**Crystals of space group Imma: maximum zone-centre phonon frequency without LO shift, mean nearest-neighbour distance, density and minimum optical phonon frequency**

The table below contains 15 crystals of space group Imma. For each of them it gives the maximum zone-centre phonon frequency without LO shift, mean nearest-neighbour distance, density and minimum optical phonon frequency, which were calculated with PET-OMat-S using UPET 0.3.1.

```
crystal    max. phonon at Γ, no LO shift (cm⁻¹)  mean nearest-neighbour distance (Å)  density (g/cm³)  min. optical phonon at Γ (cm⁻¹)
YZnPb                                     184.5                               2.9944              8.2                            -49.6
LaMnCo                                    188.0                               2.7258              8.0                             81.3
GdFePt                                    228.2                               2.7575             12.7                             85.8
LuFePt                                    270.6                               2.6926             14.1                             83.8
ZrFePd                                    303.7                               2.6900              8.6                             43.4
ScMnCo                                    312.7                               2.5175              6.4                            130.3
HfVW                                      317.5                               2.7807             13.2                            111.6
NbCoRu                                    323.1                               2.5932              9.9                            -72.4
TaCoCu                                    375.1                               2.5278             12.7                            -43.6
AlGaS3                                    434.9                               2.3185              3.5                           -128.7
FePtB2                                    672.3                               2.0243             12.0                             23.7
BaHfCr2O7                                 782.4                               2.0095              6.4                           -518.0
BaHfSn2O7                                 829.8                               2.1290              7.3                           -183.4
Hf2SiN4                                   849.6                               2.0047              8.9                           -156.5
ZnGeH6                                   1592.2                               1.6868              2.3                           -331.4
```

The minimum optical phonon frequency and the maximum zone-centre phonon frequency without LO shift tend to run in opposite directions here: a higher minimum optical phonon frequency usually comes with a lower maximum zone-centre phonon frequency without LO shift. Not every pair follows the trend. HfVW, whose minimum optical phonon frequency is higher than that of YZnPb (111.6 cm⁻¹ versus -49.6 cm⁻¹), has a maximum zone-centre phonon frequency without LO shift of 317.5 cm⁻¹, which is higher than the 184.5 cm⁻¹ found for YZnPb. Likewise, ScMnCo has a higher minimum optical phonon frequency than LaMnCo (130.3 cm⁻¹ and 81.3 cm⁻¹), yet the maximum zone-centre phonon frequency without LO shift of ScMnCo (312.7 cm⁻¹) is higher than the maximum zone-centre phonon frequency without LO shift of LaMnCo (188.0 cm⁻¹). Among the crystals, 4 contain hafnium. Their mean minimum optical phonon frequency is -186.6 cm⁻¹, compared with -16.1 cm⁻¹ for the others.

The table follows the common convention of listing imaginary phonon frequencies as negative numbers. Any structure with one of these is not stable in its present form.